## Calculated Young's modulus and formation energy of crystals that contain germanium

The table below lists the Young's modulus and formation energy of 17 crystals that contain germanium, calculated with MACE-MPA-0 in MACE.

| crystal | structure | Young's modulus (GPa) | formation energy (eV/atom) |
|---|---|---|---|
| Ge3Pb4C | Amm2 | 42 | 0.59 |
| CoPdSiGe | Pmn2_1 | 157 | −0.38 |
| SiGeO4 | Cmmm | 408 | −2.27 |
| VW2Si3Ge3 | Cm | 332 | −0.20 |
| Ta2WSi4Ge2 | C2 | 362 | −0.30 |
| Si4Ge2SnC | Cm | 90 | 0.26 |
| VSiGe | Fdd2 | 280 | −0.30 |
| FeGePb | Pbcm | 61 | 0.20 |
| CoNiGe4 | R-3m | 110 | −0.17 |
| MgGe2O5 | P-1 | 199 | −2.08 |
| W3SiGe5 | Fmm2 | 324 | −0.01 |
| ZnCdGeO4 | Pmma | 141 | −1.50 |
| W2Si3Ge | Imma | 453 | −0.25 |
| Si2Ge3Sn | Cm | 77 | 0.07 |
| Ge2SeS | R-3m | 84 | −0.20 |
| Hf2GeC | Imm2 | 140 | −0.17 |
| Si6Ge2SnC3 | Cm | 109 | 0.33 |

For formation energy, the extremes are Ge3Pb4C with 0.59 eV/atom and SiGeO4 with −2.27 eV/atom. Crystals with a higher formation energy mostly have a lower Young's modulus. One case against the tendency: VW2Si3Ge3, with a higher formation energy than ZnCdGeO4 (−0.20 eV/atom against −1.50 eV/atom), has a Young's modulus of 332 GPa, which is higher than the 141 GPa of ZnCdGeO4. Taking only the 3 crystals that contain oxygen, the mean formation energy comes to −1.95 eV/atom. The remaining crystals give −0.04 eV/atom.